### Films that contain germanium: electron affinity, band gap and ionisation energy

For 10 films that contain germanium I calculated the electron affinity, band gap and ionisation energy with rev-vdW-DF2, using CP2K, and collected the results below. All structures come from an earlier relaxation with PBEsol.

```json
[
  {"crystal": "SiGe3Sn2(11-20)", "crystal structure": "P3m1", "film": "4.2 Å, H-capped", "electron affinity (eV)": 3.294, "band gap (eV)": 1.8, "ionisation energy (eV)": 5.099},
  {"crystal": "SiGe3(10-10)", "crystal structure": "P6_3mc", "film": "13.7 Å, H-capped", "electron affinity (eV)": 3.420, "band gap (eV)": 0.6, "ionisation energy (eV)": 4.035},
  {"crystal": "SiGe(100)", "crystal structure": "Iba2", "film": "6.8 Å, H-capped", "electron affinity (eV)": 3.788, "band gap (eV)": 0.6, "ionisation energy (eV)": 4.393},
  {"crystal": "GeSnSb2Te3Se2(010)", "crystal structure": "Cm", "film": "5.9 Å", "electron affinity (eV)": 3.809, "band gap (eV)": 0.8, "ionisation energy (eV)": 4.570},
  {"crystal": "GeSn(10-10)", "crystal structure": "P-3m1", "film": "3.7 Å, H-capped", "electron affinity (eV)": 3.823, "band gap (eV)": 0.4, "ionisation energy (eV)": 4.247},
  {"crystal": "Ge4SnTe5(010)", "crystal structure": "Cm", "film": "8.4 Å", "electron affinity (eV)": 4.036, "band gap (eV)": 0.6, "ionisation energy (eV)": 4.594},
  {"crystal": "GeSnTe2(010)", "crystal structure": "Cm", "film": "8.6 Å", "electron affinity (eV)": 4.037, "band gap (eV)": 0.5, "ionisation energy (eV)": 4.555},
  {"crystal": "Cu2GeTe3(100)", "crystal structure": "Imm2", "film": "4.3 Å", "electron affinity (eV)": 4.085, "band gap (eV)": 0.5, "ionisation energy (eV)": 4.559},
  {"crystal": "Ge5C3(010)", "crystal structure": "Cm", "film": "5.0 Å", "electron affinity (eV)": 4.226, "band gap (eV)": 0.7, "ionisation energy (eV)": 4.880},
  {"crystal": "GeS2(110)", "crystal structure": "I-42d", "film": "5.9 Å", "electron affinity (eV)": 4.426, "band gap (eV)": 1.9, "ionisation energy (eV)": 6.321}
]
```

Crystals with a higher ionisation energy mostly have a larger band gap as well, though not in every case. GeSnTe2(010) and SiGe3(10-10) go against this. GeSnTe2(010) has the higher ionisation energy of the two (4.555 eV against 4.035 eV), yet its band gap is smaller: 0.5 eV against 0.6 eV. The ionisation energy runs from 4.035 eV for SiGe3(10-10) up to 6.321 eV for GeS2(110).